# Crystals of three elements: shear modulus and formation energy

For 11 crystals of three elements, the shear modulus and formation energy below were calculated with MACE-MPA-0 in MACE.

```
crystal   structure  shear modulus (GPa)  formation energy (eV/atom)
Ta2AsP         Imm2                  122                     -0.6804
B4P3N         Pm-3m                  110                      0.8636
ZrTaSi2          Pm                  101                     -0.6886
ZrHf3O8        P2/m                   98                     -3.6530
Fe4Co3Pd     P4/mmm                   74                     -0.0215
TaNb3Sb4         C2                   67                     -0.0752
Si2PbN4       I-42d                   55                     -0.3242
In6As5N        P31m                   24                     -0.1665
K6BrCl5        P2/m                    9                     -2.0284
Rb4SeS4       P-43m                    7                     -0.6754
Na3TaS4       P-43m                    3                     -1.0806
```

No clear link between formation energy and shear modulus appears in these data.